## Elemental crystals compared by elastic constant C11, shear modulus, elastic constant C44 and elastic constant C12

Below are elastic constant C11, shear modulus, elastic constant C44 and elastic constant C12 for 10 elemental crystals. All values come from PBE+rVV10L calculations run in VASP 6.6.1.

```
crystal,C11 (GPa),shear modulus (GPa),C44 (GPa),C12 (GPa)
Se (P3_221),25.06,14.0,27.6,8
Te (P3_221),43.97,19.7,39.0,11
Ge (Pm-3m),155.18,23.7,10.7,30
As (Pm-3m),189.10,39.1,23.4,31
Sn (fcc),50.85,5.8,17.1,50
Au (fcc),167.46,21.1,31.0,144
Ta (bcc),272.35,67.9,79.4,165
Rh (fcc),431.19,161.4,196.0,190
Pt (fcc),322.88,58.9,69.7,231
Ru (fcc),492.08,196.1,259.0,233
```

Ru and Sn mark the two ends of the range in shear modulus, with 196.1 GPa and 5.8 GPa. In general, the elastic constant C11 increases with the shear modulus, though not in every case. Compare Se and Sn. With 14.0 GPa, the shear modulus of Se is higher than the 5.8 GPa of Sn, yet its elastic constant C11, 25.06 GPa, is lower than 50.85 GPa.